# Calculated band gap and elastic constant C44 for crystals that contain beryllium

This page collects 7 crystals that contain beryllium together with their band gap and elastic constant C44, which we calculated with r2SCAN using the unnamed code. Unlike the other columns, the mean atomic mass comes straight from the formula rather than from the calculations.

| crystal | structure | mean atomic mass (u) | band gap (eV) | C44 (GPa) |
|---|---|---|---|---|
| ZrBe5 | P6/mmm | 23 | 0.000 | 170.2 |
| TiBeCo2 | Heusler | 44 | 0.000 | 130.9 |
| MgBe3 | P-6m2 | 13 | 0.000 | 96.5 |
| HfBe5 | P6/mmm | 37 | 0.000 | 175.2 |
| BeCdHgSe3 | P3m1 | 93 | 0.647 | 15.1 |
| ZnBeTeSe | P3m1 | 70 | 1.843 | 28.9 |
| BeSO4 | I-4 | 18 | 7.887 | 38.8 |

Sorting the table by band gap shows the elastic constant C44 mostly falling, so crystals with a larger band gap usually have a lower elastic constant C44. The tendency does not hold for BeSO4 and BeCdHgSe3. Although the band gap of BeSO4 is larger (7.887 eV against 0.647 eV), its elastic constant C44 is higher than that of BeCdHgSe3 (38.8 GPa against 15.1 GPa). The highest elastic constant C44 in the table belongs to HfBe5 (175.2 GPa), and the lowest to BeCdHgSe3 (15.1 GPa).